This report covers 11 crystals of space group P-4m2 that contain sulfur. Their lattice parameter a, density and band gap were obtained from PBE calculations carried out with Quantum ESPRESSO 7.5.

```
crystal,a (Å),density (g/cm³),band gap (eV)
ZnCd3S4,4.09,4.497,1.14
Zn3CdTe2S2,4.19,5.024,0.77
CuInS2,3.97,4.621,0.00
Mg2TeS,4.33,3.058,1.67
MgHgS2,4.16,4.826,1.07
Cd3HgS4,4.21,5.246,0.55
HfTiS4,4.31,5.032,0.28
CdCuS2,3.95,4.614,0.00
ZrTiS4,4.32,3.777,0.26
Hf3TiS8,4.34,5.806,0.38
MgCd3S4,4.16,4.012,1.44
```

Sorted from the largest lattice parameter a to the smallest lattice parameter a, the list starts with Hf3TiS8 at 4.34 Å and ends with CdCuS2 at 3.95 Å. The lattice parameter a does not follow the band gap in any clear way across these crystals. The 3 crystals that contain titanium have a mean lattice parameter a of 4.32 Å, the others one of 4.13 Å.